The table below lists the density and mean nearest-neighbour distance of 20 crystals that contain nickel, as calculated with mBEEF in VASP. The mean atomic mass in the table is not a calculated result but follows from the chemical formula.

```json
[
  {"crystal": "NiO", "structure": "R-3m", "density (g/cm³)": 6.8, "mean nearest-neighbour distance (Å)": 2.0871, "mean atomic mass (u)": 37.35},
  {"crystal": "Al2Ni", "structure": "P2_1/m", "density (g/cm³)": 4.7, "mean nearest-neighbour distance (Å)": 2.4569, "mean atomic mass (u)": 37.55},
  {"crystal": "NiSi2", "structure": "fluorite", "density (g/cm³)": 5.0, "mean nearest-neighbour distance (Å)": 2.3214, "mean atomic mass (u)": 38.29},
  {"crystal": "AlNi", "structure": "CsCl type", "density (g/cm³)": 6.1, "mean nearest-neighbour distance (Å)": 2.4716, "mean atomic mass (u)": 42.84},
  {"crystal": "Ca2NiPtO6", "structure": "P-3m1", "density (g/cm³)": 5.8, "mean nearest-neighbour distance (Å)": 2.0066, "mean atomic mass (u)": 42.99},
  {"crystal": "Al3NiCu2", "structure": "P4/mmm", "density (g/cm³)": 6.0, "mean nearest-neighbour distance (Å)": 2.5031, "mean atomic mass (u)": 44.46},
  {"crystal": "Al4Ni3Ru", "structure": "P4/mmm", "density (g/cm³)": 6.7, "mean nearest-neighbour distance (Å)": 2.4873, "mean atomic mass (u)": 48.13},
  {"crystal": "Al3NiRu2", "structure": "P4/mmm", "density (g/cm³)": 7.5, "mean nearest-neighbour distance (Å)": 2.5298, "mean atomic mass (u)": 56.96},
  {"crystal": "VCrNi8", "structure": "P4/m", "density (g/cm³)": 9.0, "mean nearest-neighbour distance (Å)": 2.4384, "mean atomic mass (u)": 57.25},
  {"crystal": "Al3NiRh2", "structure": "P4/mmm", "density (g/cm³)": 7.6, "mean nearest-neighbour distance (Å)": 2.5257, "mean atomic mass (u)": 57.58},
  {"crystal": "CoNi", "structure": "CsCl type", "density (g/cm³)": 8.8, "mean nearest-neighbour distance (Å)": 2.4322, "mean atomic mass (u)": 58.81},
  {"crystal": "Al3NiAg2", "structure": "P4/mmm", "density (g/cm³)": 6.8, "mean nearest-neighbour distance (Å)": 2.6168, "mean atomic mass (u)": 59.23},
  {"crystal": "AlNi4Ge3", "structure": "Im-3m", "density (g/cm³)": 8.3, "mean nearest-neighbour distance (Å)": 2.5014, "mean atomic mass (u)": 59.96},
  {"crystal": "MnNi4Ge3", "structure": "Im-3m", "density (g/cm³)": 8.7, "mean nearest-neighbour distance (Å)": 2.5025, "mean atomic mass (u)": 63.45},
  {"crystal": "VNi4Mo", "structure": "Pmmm", "density (g/cm³)": 9.2, "mean nearest-neighbour distance (Å)": 2.4938, "mean atomic mass (u)": 63.61},
  {"crystal": "VNi4Mo", "structure": "Pmmn", "density (g/cm³)": 9.2, "mean nearest-neighbour distance (Å)": 2.4991, "mean atomic mass (u)": 63.61},
  {"crystal": "InNi4Ge3", "structure": "Im-3m", "density (g/cm³)": 9.0, "mean nearest-neighbour distance (Å)": 2.5690, "mean atomic mass (u)": 70.94},
  {"crystal": "Ta2Al3Ni", "structure": "P6_3/mmc", "density (g/cm³)": 9.7, "mean nearest-neighbour distance (Å)": 2.5394, "mean atomic mass (u)": 83.59},
  {"crystal": "Ta2Ni", "structure": "I4/mcm", "density (g/cm³)": 15.6, "mean nearest-neighbour distance (Å)": 2.5288, "mean atomic mass (u)": 140.20},
  {"crystal": "Ta4NiPt", "structure": "I422", "density (g/cm³)": 16.9, "mean nearest-neighbour distance (Å)": 2.5936, "mean atomic mass (u)": 162.93}
]
```

The mean nearest-neighbour distances range from 2.0066 Å for Ca2NiPtO6 to 2.6168 Å for Al3NiAg2. In general, the mean nearest-neighbour distance is larger where the mean atomic mass is higher. Compare VNi4Mo (Pmmm) and Al3NiRu2: the mean atomic mass is higher for VNi4Mo (Pmmm) (63.61 u against 56.96 u), whereas the mean nearest-neighbour distance of VNi4Mo (Pmmm) is smaller (2.4938 Å against 2.5298 Å). This does not follow the tendency.